# Computed values of substitution energy and maximum gap near the Fermi level for gallium-doped crystals

The table below lists the substitution energy and maximum gap near the Fermi level of 13 gallium-doped crystals, all of which were calculated with LDA in Quantum ESPRESSO 7.5.

```
crystal     crystal structure                      defect  substitution energy (eV)  max. gap near the Fermi level (eV)
Al2CdS4                   I-4  Ga-doped, cell of 35 atoms                       1.0                                2.79
MgZn2CdO4                  Pm  Ga-doped, cell of 32 atoms                      -1.8                                0.83
InAlN2                   P3m1  Ga-doped, cell of 36 atoms                       1.7                                1.05
HfGeO4                   Cmmm  Ga-doped, cell of 24 atoms                       1.2                                2.08
GeO2                 P4_2/mnm  Ga-doped, cell of 24 atoms                       1.4                                2.09
Ge3Sn3N8                   Pm  Ga-doped, cell of 28 atoms                      -0.1                                1.24
Zn2GeSnO6                  R3  Ga-doped, cell of 40 atoms                       0.4                                1.75
Si2GeO6                    C2  Ga-doped, cell of 36 atoms                       2.2                                4.63
Al4InSbAs4               Imm2  Ga-doped, cell of 30 atoms                       0.2                                0.75
Al2O3                    C2/m  Ga-doped, cell of 30 atoms                       2.9                                4.46
GeSn3O8                  Immm  Ga-doped, cell of 24 atoms                       1.5                                1.38
MgO                  P4_2/mnm  Ga-doped, cell of 32 atoms                       3.0                                3.19
Mg2ZnO3                  P3m1  Ga-doped, cell of 36 atoms                       0.2                                1.49
```

In most cases, the crystals with a larger maximum gap near the Fermi level are also the ones whose substitution energy is higher, so the two properties tend to rise together. Not all crystals fit this pattern, as the case of Ga-doped Al2CdS4 and Ga-doped InAlN2 shows: the maximum gap near the Fermi level of Ga-doped Al2CdS4 is larger (2.79 eV against 1.05 eV), while its substitution energy is lower (1.0 eV against 1.7 eV). Only neutral defects are considered, and their energies are relative to the pure elements with which atoms are exchanged.